I calculated the minimum direct gaps of 11 crystals of two elements with RPBE in GPAW and list the results in the table below. The geometries come from an earlier relaxation with r2SCAN, not from the method used for the properties. The column of mean atomic masses reflects only the composition given by each formula, not the calculations.

\begin{tabular}{lrrr}
\hline
crystal & structure & mean atomic mass (u) & minimum direct gap (eV) \\
\hline
Sn3N4 & P6\_3/m & 59 & 0.198 \\
Sn3N4 & Fd-3m & 59 & 0.539 \\
SnC & P6\_3mc & 65 & 0.831 \\
In2O3 & Pbcn & 56 & 1.078 \\
Rb2Te & antifluorite & 100 & 2.095 \\
K2Te & antifluorite & 69 & 2.255 \\
Li2Te & antifluorite & 47 & 3.346 \\
Li2Se & antifluorite & 31 & 3.617 \\
Li2S & antifluorite & 15 & 4.464 \\
Y2O3 & R-3c & 45 & 4.849 \\
Al2O3 & R-3c & 20 & 6.367 \\
\hline
\end{tabular}

Of all entries, Al2O3 has the largest minimum direct gap (6.367 eV) and Sn3N4 (P6_3/m) the smallest (0.198 eV). A higher mean atomic mass mostly goes along with a smaller minimum direct gap in this set. Compare Rb2Te and Sn3N4 (P6_3/m). The mean atomic mass of Rb2Te is higher (100 u against 59 u), but its minimum direct gap is larger (2.095 eV against 0.198 eV), contrary to the tendency. The tendency fails as well for K2Te against Sn3N4 (Fd-3m): the mean atomic mass is higher for K2Te (69 u vs. 59 u), but the minimum direct gap of K2Te is larger (2.255 eV vs. 0.539 eV). I find a mean minimum direct gap of 0.523 eV for the 3 crystals that contain tin, and of 3.509 eV for all others.